**Defect formation energy and maximum gap near the Fermi level for point defects in crystals that contain germanium**

Below are the defect formation energy and maximum gap near the Fermi level of 11 point defects in crystals that contain germanium, each obtained from an r2SCAN calculation in VASP.

```
crystal      crystal structure                                                       defect  defect formation energy (eV)  max. gap near the Fermi level (eV)
K2GeAs2                   Ibam                                  K vacancy, cell of 29 atoms                           2.2                                1.20
HfGeO4                    Cmmm          O vacancy (next to 1 Ge and 2 Hf), cell of 23 atoms                           5.7                                2.26
Ge5SnN8                     Pm                            Cu interstitial, cell of 29 atoms                           2.5                                0.97
ZrHf2GeO8                 P2/m                          Ge-on-Hf antisite, cell of 24 atoms                           6.7                                2.80
Si6GeSnO16                  C2                    O vacancy (site 2 of 8), cell of 23 atoms                           5.4                                4.25
SiGe2Sn                  P-4m2                          Sn-on-Ge antisite, cell of 32 atoms                           0.3                                0.20
GeSb2Te2Se2                  –                   Sb-on-Ge antisite, sheet, cell of 28 atoms                           0.4                                0.83
Si7Ge8Sn                 F-43m  Sn-on-Ge antisite (next to 3 Si and 1 Sn), cell of 32 atoms                           0.7                                0.45
SiGe2SnO8                 Cmmm    O vacancy (next to 1 Ge, 1 Si and 1 Sn), cell of 23 atoms                           4.9                                2.21
SiGe                      Imm2  Si-on-Ge antisite (next to 3 Ge and 1 Si), cell of 32 atoms                           0.0                                0.69
Si5Ge7N16                   P1                             N interstitial, cell of 29 atoms                           4.8                                1.59
```

In most cases, the defect formation energy is higher where the maximum gap near the Fermi level is larger. The K vacancy in K2GeAs2 has a larger maximum gap near the Fermi level than the Cu interstitial in Ge5SnN8 (1.20 eV against 0.97 eV). Its defect formation energy is nevertheless lower: 2.2 eV against 2.5 eV.

Of the listed crystals, 4 contain oxygen. Their mean defect formation energy is 5.7 eV, against 1.6 eV for the remainder. The Ge-on-Hf antisite in ZrHf2GeO8 has the highest defect formation energy in the table (6.7 eV), and the Si-on-Ge antisite in SiGe has the lowest defect formation energy (0.0 eV). Conventions: neutral defects, energies relative to the pure elements for exchanged atoms.